# Maximum atomic spin moment and density of states near the Fermi level of point defects in crystals that contain nickel: calculated values

For each of 6 point defects in crystals that contain nickel, the table gives the maximum atomic spin moment and density of states near the Fermi level as calculated with optB86b-vdW in VASP. For the structures, I used the result of a relaxation with PBEsol done before these runs.

```
crystal	crystal structure	defect	max. spin moment of an atom (μB)	DOS within 0.4 eV of the Fermi level (states/eV per atom)
InNi3	Cu3Au type	Sb-doped, cell of 32 atoms	0.20	1.10
FeNiPt2	P4/mmm	25% Co	3.05	1.08
FeNi	C2	16.7% Co	2.58	1.05
NiCu3Pt	R3m	8.33% Mn	3.53	0.80
HfCoNiSi2	I-4m2	As-doped, cell of 25 atoms	0.46	0.62
CaNi4O8	R-3m	Au-doped, cell of 26 atoms	1.35	0.44
```

In this table, the maximum atomic spin moment and the density of states near the Fermi level show no clear relation.